Calculated values of minimum direct gaps are tabulated for 12 crystals that contain silicon. The method is optB88-vdW and the program CP2K. The geometries used here come from relaxations with PBE. The mean atomic mass is not a calculated result. It follows from the formula.

| crystal | mean atomic mass (u) | minimum direct gap (eV) |
|---|---|---|
| Si13Ge (R3m) | 31.27 | 1.44 |
| ZnAg2SiSe4 (I-4) | 78.14 | 0.76 |
| Si4GeC5 (R3m) | 24.50 | 3.06 |
| SiGe3O8 (C2/m) | 31.16 | 1.79 |
| Ti3SiO8 (C2/m) | 24.97 | 1.44 |
| ZrSi2O6 (C222) | 27.04 | 5.21 |
| SiGeO4 (P2_1) | 27.45 | 3.86 |
| Si4SnC5 (R3m) | 29.11 | 2.32 |
| SiC (zinc blende) | 20.05 | 4.75 |
| TiSiC2 (P6_3mc) | 24.99 | 1.24 |
| TiSi2O6 (C222) | 22.23 | 4.10 |
| SiO2 (P6_222) | 20.03 | 6.38 |

The minimum direct gap ranges from 0.76 eV for ZnAg2SiSe4 to 6.38 eV for SiO2. Where the minimum direct gap is larger, the mean atomic mass is mostly lower. Compare SiGe3O8 with TiSiC2: the minimum direct gap is 1.79 eV and 1.24 eV respectively, so SiGe3O8 has the larger minimum direct gap, yet its mean atomic mass is higher (31.16 u against 24.99 u).